Below are calculated volume per atom and minimum direct gap for 10 crystals that contain barium. Method: optB86b-vdW, program: VASP 6.6.1. Mean atomic mass is listed for reference. It follows from the formula.

| crystal | volume per atom (Å³) | minimum direct gap (eV) | mean atomic mass (u) |
|---|---|---|---|
| Ba3MgNb2O9 (P-3m1) | 13.7 | 3.048 | 51.07 |
| BaSrTe2 (R-3m) | 39.7 | 2.122 | 120.04 |
| BaSe3 (P4/mbm) | 26.7 | 1.047 | 93.56 |
| Ba2TiSnO6 (Pmm2) | 13.6 | 2.436 | 53.72 |
| Ba2HfGeO6 (P4/mmm) | 13.4 | 1.722 | 62.18 |
| BaMg2O3 (Immm) | 13.2 | 3.424 | 38.99 |
| Ba2AuSb (Heusler) | 34.1 | 0.931 | 148.35 |
| BaTiO3 (R3m) | 12.9 | 2.575 | 46.64 |
| BaTiO3 (cubic perovskite) | 12.9 | 1.843 | 46.64 |
| BaSe3 (P-42_1m) | 27.8 | 1.070 | 93.56 |

For the 6 crystals that contain oxygen, the volume per atom averages 13.3 Å³. The others average 32.1 Å³. There is a rough trend. A higher mean atomic mass usually comes with a larger volume per atom. Compare Ba2HfGeO6 and Ba3MgNb2O9: Ba2HfGeO6 has a mean atomic mass of 62.18 u and Ba3MgNb2O9 one of 51.07 u, so Ba2HfGeO6 has the higher mean atomic mass. Its volume per atom is smaller, though: 13.4 Å³ for Ba2HfGeO6, 13.7 Å³ for Ba3MgNb2O9.